We compute the mean nearest-neighbour distance and minimum direct gap of 11 films with (0001) faces that contain oxygen with PBE, using the unnamed plane-wave code, and collect the results in the table.

\begin{tabular}{lrrrr}
\hline
crystal & crystal structure & film & mean nearest-neighbour distance (Å) & minimum direct gap (eV) \\
\hline
SnO2(0001) & P3\_221 & 10.6 Å & 1.96 & 1.8 \\
MgGeO3(0001) & R-3 & 18.6 Å & 1.92 & 3.7 \\
Sc2O3(0001) & R-3c & 4.8 Å & 1.96 & 2.9 \\
Mg2TiSnO6(0001) & – & 9 Å, Sn at the surface & 1.91 & 2.1 \\
MgTiO3(0001) & R-3 & 14.0 Å & 1.88 & 2.3 \\
In2O3(0001) & R-3c & 9.8 Å & 2.10 & 1.4 \\
GaInO3(0001) & R-3 & 19.1 Å & 2.01 & 1.6 \\
La2O3(0001) & P-3m1 & 18.6 Å & 2.44 & 4.0 \\
Rh2O3(0001) & R-3c & 9.3 Å & 1.99 & 0.5 \\
Y2O3(0001) & R-3c & 10.1 Å & 2.17 & 2.4 \\
Mg2TiSiO6(0001) & – & 9 Å, Si at the surface & 1.80 & 3.4 \\
\hline
\end{tabular}

Sorting by the minimum direct gap leaves the mean nearest-neighbour distance without any clear pattern.